Screening results: maximum gap near the Fermi level and change in volume per atom for niobium-doped crystals that contain selenium

This table brings together the maximum gap near the Fermi level and change in volume per atom of 10 niobium-doped crystals that contain selenium. The numbers come from calculations with r2SCAN+D3(BJ) in VASP.

| crystal | crystal structure | defect | max. gap near the Fermi level (eV) | change in volume (%) |
|---|---|---|---|---|
| WMoTe2Se2 | P3m1 | Nb-doped, cell of 24 atoms | 0.248 | 0.43 |
| Mo2Se3S | P-3m1 | Nb-doped, cell of 36 atoms | 0.267 | 0.56 |
| WMoSe2S2 | P3m1 | Nb-doped, cell of 48 atoms | 0.288 | 0.12 |
| PtSnSe2S2 | P2/m | Nb-doped, cell of 24 atoms | 0.315 | 1.75 |
| WTeSe | P-6m2 | Nb-doped, cell of 24 atoms | 0.340 | 1.12 |
| Sn3Se4S2 | P3m1 | Nb-doped, cell of 36 atoms | 0.361 | -0.43 |
| MoSeS | P6_3mc | Nb-doped, cell of 24 atoms | 0.537 | 0.50 |
| WMoSeS3 | P3m1 | Nb-doped, cell of 24 atoms | 0.627 | 0.34 |
| GaSe | P-6m2 | Nb-doped, cell of 32 atoms | 0.768 | 0.79 |
| WSeS | P-6m2 | Nb-doped, cell of 24 atoms | 0.850 | 0.35 |

In this table, the maximum gap near the Fermi level and the change in volume per atom show no clear relation to each other. Among these crystals, Nb-doped WSeS has the largest maximum gap near the Fermi level, at 0.850 eV, while Nb-doped WMoTe2Se2 has the smallest maximum gap near the Fermi level, at 0.248 eV.